For each of 8 single layers, the table lists the ionisation energy, electron affinity and maximum atomic spin moment. These are computed values, obtained with PBEsol as implemented in Quantum ESPRESSO 7.5.

\begin{tabular}{lrrr}
\hline
crystal & ionisation energy (eV) & electron affinity (eV) & max. spin moment of an atom (μB) \\
\hline
NiCl2 & 6.3 & 5.39 & 1.4 \\
NiPO3 & 7.1 & 6.27 & 1.5 \\
CrIO & 4.6 & 4.45 & 2.4 \\
CrCoCl6 & 6.4 & 5.30 & 2.6 \\
CrBr3 & 6.1 & 4.59 & 2.8 \\
CrFeBr6 & 6.3 & 6.05 & 3.8 \\
ScFeCl6 & 7.3 & 6.54 & 3.8 \\
MnPO3 & 6.6 & 5.28 & 4.2 \\
\hline
\end{tabular}

Of the crystals in the table, ScFeCl6 has the highest ionisation energy (7.3 eV) and CrIO the lowest (4.6 eV). If one sorts the crystals by ionisation energy, the electron affinity mostly increases along with it: a higher ionisation energy tends to come with a larger electron affinity.

Compare MnPO3 with CrFeBr6. The ionisation energy of MnPO3 is higher (6.6 eV against 6.3 eV), while its electron affinity is smaller (5.28 eV against 6.05 eV), contrary to the tendency. If we separate the 4 crystals that contain chromium from the rest, their mean ionisation energy is 5.8 eV, against 6.8 eV for the rest.